Calculated maximum atomic spin moment, density and lattice parameter a of crystals of space group F-43m that contain oxygen

Using the unnamed code at the PBE level, we obtain the maximum atomic spin moment, density and lattice parameter a for 6 crystals of space group F-43m that contain oxygen. The table below summarizes them.

| crystal | max. spin moment of an atom (μB) | density (g/cm³) | a (Å) |
|---|---|---|---|
| CuSO4 | 0.6 | 2.1 | 7.9048 |
| BaSrTiRuO6 | 1.1 | 6.2 | 7.9694 |
| BaSrHfRuO6 | 1.1 | 7.3 | 8.1622 |
| AlCo4SiO8 | 2.6 | 5.0 | 8.2155 |
| SrCaNbFeO6 | 3.7 | 4.9 | 7.9638 |
| CaNbFePbO6 | 3.8 | 6.4 | 7.9948 |

The density and the lattice parameter a largely move together: where the density is higher, the lattice parameter a is usually larger too. CaNbFePbO6 and AlCo4SiO8 depart from the trend. With a density of 6.4 g/cm³, CaNbFePbO6 exceeds AlCo4SiO8 (5.0 g/cm³), yet the lattice parameter a of CaNbFePbO6, 7.9948 Å, is smaller than that of AlCo4SiO8, 8.2155 Å. For the lattice parameter a, AlCo4SiO8 marks the upper end of the table at 8.2155 Å, and CuSO4 marks the lower end at 7.9048 Å.